**Results for crystals of three elements: density of states near the Fermi level and volume per atom**

We computed density of states near the Fermi level and volume per atom with RPBE+D3 in GPAW for 8 crystals of three elements, and the table gives the results.

```json
[
  {"crystal": "Be2BiCl (P3m1)", "DOS within 0.2 eV of the Fermi level (states/eV per atom)": 0.18, "volume per atom (Å³)": 21.0},
  {"crystal": "Li2LaIn (Heusler)", "DOS within 0.2 eV of the Fermi level (states/eV per atom)": 0.29, "volume per atom (Å³)": 23.0},
  {"crystal": "Li2LaAl (Heusler)", "DOS within 0.2 eV of the Fermi level (states/eV per atom)": 0.33, "volume per atom (Å³)": 21.8},
  {"crystal": "Li2LaSn (Heusler)", "DOS within 0.2 eV of the Fermi level (states/eV per atom)": 0.36, "volume per atom (Å³)": 21.7},
  {"crystal": "GaIn2P3 (P-3m1)", "DOS within 0.2 eV of the Fermi level (states/eV per atom)": 0.52, "volume per atom (Å³)": 19.7},
  {"crystal": "LiBiSe3 (R-3c)", "DOS within 0.2 eV of the Fermi level (states/eV per atom)": 0.56, "volume per atom (Å³)": 25.1},
  {"crystal": "Cu2TeSe (P-6m2)", "DOS within 0.2 eV of the Fermi level (states/eV per atom)": 0.58, "volume per atom (Å³)": 18.8},
  {"crystal": "Li2LaCd (Heusler)", "DOS within 0.2 eV of the Fermi level (states/eV per atom)": 1.17, "volume per atom (Å³)": 24.2}
]
```

At one end of the density of states near the Fermi level range we find Li2LaCd with 1.17 states/eV per atom, and at the other end Be2BiCl with 0.18 states/eV per atom. There is no obvious pattern linking the volume per atom to the density of states near the Fermi level in these results.